I calculated the electron affinity and ionisation energy of 7 sheets that contain tin with HSE06@PBE, using GPAW, and the values are collected below. The calculations start from structures previously relaxed with PBE+D3(BJ).

| crystal | form | electron affinity (eV) | ionisation energy (eV) |
|---|---|---|---|
| PtSnSe2S2 | 3 layers | 4.781 | 5.8 |
| SnSe2 | 5 layers | 5.135 | 6.2 |
| GeSnSe2S2 | single layer | 5.373 | 6.3 |
| ZrSnSe3S | single layer | 4.856 | 6.5 |
| Sn3Se4S2 | single layer | 5.021 | 6.5 |
| HfSn3Se8 | single layer | 5.573 | 6.5 |
| Mg2SnBr6 | single layer | 3.150 | 6.8 |

Of all entries, HfSn3Se8 shows the largest electron affinity, at 5.573 eV, while the smallest electron affinity belongs to Mg2SnBr6, at 3.150 eV. Across these crystals, the ionisation energy shows no clear dependence on the electron affinity.